### Table of net spin moment per atom and formation energy, crystals that contain iron

We calculated net spin moment per atom and formation energy for 10 crystals that contain iron. The runs used PBE in GPAW. Results are in the table.

```json
[
  {"crystal": "FeNiB", "structure": "Cm", "net moment per atom (μB)": 0.74, "formation energy (eV/atom)": -0.248},
  {"crystal": "FeSbS4", "structure": "Cmmm", "net moment per atom (μB)": 0.00, "formation energy (eV/atom)": -0.042},
  {"crystal": "FeNi3B2", "structure": "Fmm2", "net moment per atom (μB)": 0.35, "formation energy (eV/atom)": -0.243},
  {"crystal": "AlFe2Co4Ge", "structure": "P4/nmm", "net moment per atom (μB)": 1.35, "formation energy (eV/atom)": -0.267},
  {"crystal": "Fe2Ni8PdPt", "structure": "Pm", "net moment per atom (μB)": 0.96, "formation energy (eV/atom)": -0.057},
  {"crystal": "Fe3S4", "structure": "Fd-3m", "net moment per atom (μB)": 0.28, "formation energy (eV/atom)": -0.383},
  {"crystal": "Y2Fe5Ni5", "structure": "Amm2", "net moment per atom (μB)": 1.13, "formation energy (eV/atom)": -0.194},
  {"crystal": "MnFeNi2", "structure": "P4/mmm", "net moment per atom (μB)": 1.87, "formation energy (eV/atom)": -0.009},
  {"crystal": "ScFe6Sn6", "structure": "P6/mmm", "net moment per atom (μB)": 0.96, "formation energy (eV/atom)": -0.104},
  {"crystal": "FeNi2Ir", "structure": "Pmm2", "net moment per atom (μB)": 1.06, "formation energy (eV/atom)": -0.044}
]
```

In this table the formation energy and the net spin moment per atom show no clear relation. The formation energy ranges from -0.383 eV/atom for Fe3S4 to -0.009 eV/atom for MnFeNi2.